## Results of a calculation of band gaps for crystals with the zinc-blende structure

We calculated the band gaps of 14 crystals with the zinc-blende structure with r2SCAN+SOC as implemented in VASP, and the table that follows reports the values obtained. Before these calculations, the crystal structures had been relaxed with PBEsol. Unlike the other columns, the mean atomic mass was not calculated but derived from the formula of each crystal.

| crystal | mean atomic mass (u) | band gap (eV) |
|---|---|---|
| GeSn | 96 | 0.000 |
| GaSb | 96 | 0.250 |
| GePb | 140 | 0.000 |
| GaP | 50 | 1.813 |
| SiGe | 50 | 0.727 |
| SiC | 20 | 1.721 |
| TiC | 30 | 0.651 |
| GaBi | 139 | 0.000 |
| TiGe | 60 | 0.340 |
| LuTe | 151 | 0.000 |
| GaAs | 72 | 0.855 |
| TaGe | 127 | 0.000 |
| SnC | 65 | 1.025 |
| PtGe | 134 | 0.000 |

- A general tendency emerges from the data, in that a lower mean atomic mass is usually found in crystals with a larger band gap.
- One pair that departs from this trend is SnC and TiC. Although the band gap of SnC is larger (1.025 eV compared with 0.651 eV), its mean atomic mass of 65 u is higher than the 30 u found for TiC.
- A second departure from this tendency appears for GaAs and TiGe: although GaAs has the larger band gap (0.855 eV against 0.340 eV), its mean atomic mass of 72 u is higher than the 60 u found for TiGe.
- In GaP 1.813 eV, GaAs 0.855 eV, GaSb 0.250 eV, GaBi 0.000 eV, where only one element changes from one member of its group to the next, the band gap becomes smaller step by step.